For 6 films with (010) faces that contain mercury, we calculated the surface energy and band gap with PBE, using GPAW, and the results are collected in the table below.

| crystal | crystal structure | film | surface energy (J/m²) | band gap (eV) |
|---|---|---|---|---|
| Zn2Hg3Te4Se(010) | Cm | 9.0 Å | 0.138 | 0.92 |
| Zn3CdHg2Se6(010) | Cm | 12.7 Å | 0.167 | 0.93 |
| ZnCdHg2S4(010) | Cm | 10.3 Å | 0.248 | 1.12 |
| ZnHg2Te3(010) | Imm2 | 20.6 Å | 0.124 | 0.35 |
| ZnCdHgTe3(010) | Cm | 4.6 Å | 0.203 | 1.91 |
| Hg(010) | bcc | 14.1 Å | 0.130 | 0.00 |

The values of the surface energy span from 0.124 J/m², found for ZnHg2Te3(010), to 0.248 J/m², found for ZnCdHg2S4(010). There is a broad tendency for the surface energy to be higher in crystals whose band gap is larger.

An exception is ZnHg2Te3(010): its band gap is larger than that of Hg(010) (0.35 eV against 0.00 eV), yet its surface energy is lower (0.124 J/m² against 0.130 J/m²). The 3 crystals that contain cadmium have a mean surface energy of 0.206 J/m², while the others average 0.131 J/m².